Worked example: distance to the site's neighbours, change in volume per atom and maximum gap near the Fermi level for germanium-doped crystals

We consider 7 germanium-doped crystals. For each of them, distance to the site's neighbours, change in volume per atom and maximum gap near the Fermi level were calculated with PBEsol, using VASP 6.6.1.

```
crystal	crystal structure	defect	mean distance to neighbours (Å)	change in volume (%)	max. gap near the Fermi level (eV)
Na2CdSiO4	C222_1	Ge-doped, cell of 32 atoms	1.7681	1.5	2.34
Al2GaInO6	Cm	Ge-doped, cell of 30 atoms	2.0602	2.4	2.03
In3BiO6	R3	Ge-doped, cell of 30 atoms	1.9823	-1.8	1.30
Cs2InAgCl6	Fm-3m	Ge-doped, cell of 40 atoms	2.4932	-1.3	1.10
Na2Mg2SbAs	Pmma	Ge-doped, cell of 24 atoms	3.0040	-1.9	0.81
Ga4SbAs2P	I-4	Ge-doped, cell of 32 atoms	2.4257	-1.4	0.42
RuSi	P2_13	Ge-doped, cell of 32 atoms	2.7270	0.6	0.21
```

There is a general trend between the maximum gap near the Fermi level and the distance to the site's neighbours. It is not strict, but a larger maximum gap near the Fermi level mostly means a smaller distance to the site's neighbours. An example against the trend is Ge-doped Al2GaInO6 compared with Ge-doped In3BiO6. With 2.03 eV against 1.30 eV, Ge-doped Al2GaInO6 has the larger maximum gap near the Fermi level. Its distance to the site's neighbours, however, is larger: 2.0602 Å against 1.9823 Å. Split the table into two groups. The 3 crystals that contain oxygen have a mean maximum gap near the Fermi level of 1.89 eV. The others have a mean of 0.64 eV. The largest maximum gap near the Fermi level in the table belongs to Ge-doped Na2CdSiO4, at 2.34 eV. The smallest belongs to Ge-doped RuSi, at 0.21 eV.